UPET calculations with PET-MAD-S 1.6 gave the maximum zone-centre phonon frequencies without LO shift of the 11 crystals that contain tellurium in the table. The mean atomic mass is not a calculated result but follows from the formula.

```
crystal             max. phonon at Γ, no LO shift (cm⁻¹)  mean atomic mass (u)
MgTe (wurtzite)                                    278.6                  76.0
GaInTeSe (Fmmm)                                    259.3                  97.8
Re3MoTe4S4 (R3m)                                   391.4                 107.8
GeSb2Te3Se (R3m)                                   161.0                 111.1
CsInTeSe (Pmm2)                                    202.5                 113.6
Cu2AuAsTe4 (P-42m)                                 186.1                 113.7
RhTe2 (CdI2 type)                                  177.7                 119.4
InAuTe2 (I-42d)                                    162.8                 141.7
SnPb3Te2Se2 (Pmmm)                                 114.8                 144.2
Pb5Te3SeS (I4mm)                                   186.5                 153.0
Hg3Te2Se (P3m1)                                    158.0                 156.0
```

The highest maximum zone-centre phonon frequency without LO shift belongs to Re3MoTe4S4, at 391.4 cm⁻¹, and the lowest maximum zone-centre phonon frequency without LO shift to SnPb3Te2Se2, at 114.8 cm⁻¹. Sorting by mean atomic mass roughly reverses the order by maximum zone-centre phonon frequency without LO shift, with lower maximum zone-centre phonon frequencies without LO shift mostly among crystals of higher mean atomic mass. Not every pair fits. Although the mean atomic mass of Pb5Te3SeS is higher than that of GeSb2Te3Se (153.0 u, 111.1 u), its maximum zone-centre phonon frequency without LO shift, 186.5 cm⁻¹, is higher than the 161.0 cm⁻¹ of GeSb2Te3Se.